For 8 crystals that contain copper, the transverse speed of sound, Young's modulus and density were calculated with EAM using LAMMPS 22 Jul 2025, and the table gives the results.

\begin{tabular}{lrrr}
\hline
crystal & transverse speed of sound (km/s) & Young's modulus (GPa) & density (g/cm³) \\
\hline
Ni5Cu (Cm) & 2.860 & 187.5 & 8.851 \\
CoNiCu (Cm) & 2.737 & 172.8 & 8.846 \\
CoCu3 (R-3m) & 2.457 & 142.1 & 8.892 \\
AlCu8 (I4/mmm) & 2.485 & 136.8 & 8.253 \\
CuAg6Pt7 (Amm2) & 1.744 & 131.6 & 15.981 \\
NiCu2Pt (R3m) & 1.918 & 128.8 & 12.969 \\
Cu3AgPt2 (P3m1) & 1.792 & 123.5 & 14.169 \\
Fe2CoCu (P2/m) & 2.132 & 104.9 & 8.393 \\
\hline
\end{tabular}

Crystals with a higher transverse speed of sound mostly have a higher Young's modulus as well. Fe2CoCu and CuAg6Pt7 run against this tendency: Fe2CoCu has the higher transverse speed of sound (2.132 km/s against 1.744 km/s), yet its Young's modulus is lower, 104.9 GPa against 131.6 GPa. Split by whether they contain platinum, the crystals differ in mean transverse speed of sound: 1.818 km/s for those 3, 2.534 km/s for the others.